## Table of elastic constant C13, transverse speed of sound, maximum zone-centre phonon frequency without LO shift and elastic constant C11 for crystals of space group R-3

Each row holds one of 7 crystals of space group R-3. The columns give the elastic constant C13, transverse speed of sound, maximum zone-centre phonon frequency without LO shift and elastic constant C11, calculated with SevenNet-l3i5+D3(BJ) in SevenNet 0.13.0.

```
crystal       C13 (GPa)  transverse speed of sound (km/s)  max. phonon at Γ, no LO shift (cm⁻¹)  C11 (GPa)
ScInO3            113.3                             3.456                                 609.0      276.1
Ba2Zr2Ti3O12       72.2                             3.306                                 729.0      248.2
Li2TaNbO6         103.5                             3.734                                 875.9      246.6
Li8GeO6            51.5                             4.643                                 653.9      191.6
LaTaPb2O6          67.3                             1.979                                 739.1      157.7
Ba2Hf7S16          58.1                             2.305                                 393.3      130.3
Ba2Hf7Se16         45.3                             1.848                                 235.2       98.8
```

The highest elastic constant C11 in the table belongs to ScInO3, at 276.1 GPa. The lowest belongs to Ba2Hf7Se16, at 98.8 GPa. In most cases, the crystal with the higher elastic constant C11 also has the higher elastic constant C13. Some pairs break this pattern.

Ba2Zr2Ti3O12 and Li2TaNbO6 go against this tendency. Ba2Zr2Ti3O12 has the higher elastic constant C11 of the two (248.2 GPa against 246.6 GPa). Yet its elastic constant C13 is lower (72.2 GPa against 103.5 GPa). Among the crystals, 3 contain barium. Their mean elastic constant C11 is 159.1 GPa, against 218.0 GPa for the rest. Ba2Zr2Ti3O12 and Li2TaNbO6 have nearly the same elastic constant C11, at 248.2 GPa and 246.6 GPa. Their values of the elastic constant C13 differ clearly, at 72.2 GPa and 103.5 GPa.

Whether all of these crystals can be produced is not settled by these calculations. Some are known only as computed structures.